Density of states near the Fermi level, change in volume per atom, substitution energy and distance to the site's neighbours for point defects in crystals that contain nickel

The table below lists 10 point defects in crystals that contain nickel with their density of states near the Fermi level, change in volume per atom, substitution energy and distance to the site's neighbours. All values were calculated with r2SCAN+rVV10 in the unnamed code.

```
crystal	crystal structure	defect	DOS within 0.4 eV of the Fermi level (states/eV per atom)	change in volume (%)	substitution energy (eV)	mean distance to neighbours (Å)
Ni3Pt	Cu3Au type	Mn-doped, cell of 32 atoms	1.072	0.74	-0.94	2.576
SrNi2Ge	P6_3/mmc	Cu-doped, cell of 32 atoms	0.555	0.40	0.21	2.450
Ti5Ni4P4	I4/m	Co-doped, cell of 26 atoms	0.661	-0.20	0.35	2.542
CaNiGe	P4/nmm	Ga-doped, cell of 24 atoms	0.709	0.45	0.38	2.421
AlGa8Ni6	R-3	Zn-doped, cell of 30 atoms	0.275	-0.09	0.39	2.428
NiCuPd4Sn2	Pmmm	Ag-doped, cell of 32 atoms	0.399	1.69	0.53	2.793
ZrNi2Si2	I4/mmm	Cu-doped, cell of 25 atoms	0.516	0.45	0.71	2.297
CaAl2Ni3	P6/mmm	Ba-doped, cell of 36 atoms	0.424	1.91	1.27	3.232
NiIr2RuSi8	Cmmm	Ga-doped, cell of 24 atoms	0.257	1.48	2.50	2.582
NiSi2	fluorite	Ta-doped, cell of 24 atoms	0.337	4.66	3.14	2.513
```

Among these crystals, Ta-doped NiSi2 has the highest substitution energy (3.14 eV) and Mn-doped Ni3Pt the lowest (-0.94 eV). On the whole, a higher substitution energy goes with a lower density of states near the Fermi level in this table. Expect some exceptions. Compare Ba-doped CaAl2Ni3 with Zn-doped AlGa8Ni6: Ba-doped CaAl2Ni3 has a higher substitution energy (1.27 eV versus 0.39 eV), and still its density of states near the Fermi level of 0.424 states/eV per atom is higher than the 0.275 states/eV per atom of Zn-doped AlGa8Ni6. For the defect energies, atoms are exchanged with the pure elements, and the defects are neutral.